Below are 9 crystals that contain copper with their elastic constant C11, Debye temperature and bulk modulus. All values were calculated with MACE-MPA-0 using MACE 0.3.16.

| crystal | structure | C11 (GPa) | elastic Debye temperature (K) | bulk modulus (GPa) |
|---|---|---|---|---|
| Zn2AlCuTe4 | I-42m | 63.8 | 216.46 | 45.72 |
| In2Co3Cu3Ag3Pd | P3m1 | 134.4 | 238.39 | 91.71 |
| Cu3Pd3Sn2 | P-6m2 | 158.6 | 264.30 | 113.75 |
| MgZn4CuO6 | P3m1 | 184.7 | 382.68 | 127.49 |
| TaCo2Cu | P3m1 | 227.6 | 274.48 | 142.20 |
| CuPd3 | I4/mmm | 175.6 | 291.99 | 145.67 |
| CoCu | P-3m1 | 261.4 | 394.08 | 158.52 |
| GaCuSiSnO6 | R3 | 334.3 | 506.80 | 168.55 |
| Hf4Cu3SnO12 | Im-3 | 349.7 | 468.03 | 194.13 |

On the whole, the elastic constant C11 rises with the bulk modulus. Compare CuPd3 with MgZn4CuO6: the bulk modulus is 145.67 GPa against 127.49 GPa, so higher for CuPd3, while the elastic constant C11 of CuPd3 is lower, 175.6 GPa against 184.7 GPa. Splitting the table, the 3 crystals that contain oxygen give a mean bulk modulus of 163.39 GPa, and the rest give 116.26 GPa.